Calculated band gap and mean nearest-neighbour distance of crystals that contain tellurium

For 11 crystals that contain tellurium, the band gap and mean nearest-neighbour distance were calculated in CP2K 2026.2 with revPBE+D3(BJ). The results are tabulated here. Mean atomic mass is taken from the formula, not from the calculations.

| crystal | structure | mean atomic mass (u) | band gap (eV) | mean nearest-neighbour distance (Å) |
|---|---|---|---|---|
| HgTe | zinc blende | 164.1 | 0.0 | 2.833 |
| PbTe | zinc blende | 167.4 | 0.3 | 3.132 |
| TeSe | zinc blende | 103.3 | 0.0 | 2.874 |
| CdTe | zinc blende | 120.0 | 0.8 | 2.810 |
| In6TeC3S2 | Cm | 76.4 | 0.0 | 2.308 |
| LiGaTe2 | R3m | 83.0 | 0.0 | 2.580 |
| AgTe3 | Im-3m | 122.7 | 0.0 | 3.011 |
| AgTe2Se | I4/mmm | 110.5 | 0.0 | 2.883 |
| SrTe | rock salt | 107.6 | 1.8 | 3.290 |
| MgTe2 | R-3m | 93.2 | 0.0 | 2.830 |
| ZnTe | zinc blende | 96.5 | 1.4 | 2.625 |

Range of the mean nearest-neighbour distance: from 2.308 Å for In6TeC3S2 to 3.290 Å for SrTe. In most cases, the mean nearest-neighbour distance is larger where the mean atomic mass is higher.

One case against the trend: for HgTe the mean atomic mass is 164.1 u and the mean nearest-neighbour distance is 2.833 Å, for SrTe the mean atomic mass is 107.6 u and the mean nearest-neighbour distance is 3.290 Å. The higher mean atomic mass here comes with the smaller mean nearest-neighbour distance. Likewise, CdTe has a higher mean atomic mass than TeSe (120.0 u, 103.3 u), and still its mean nearest-neighbour distance of 2.810 Å is smaller than the 2.874 Å found for TeSe. As usual for revPBE+D3(BJ), the calculated band gaps are likely smaller than measured ones.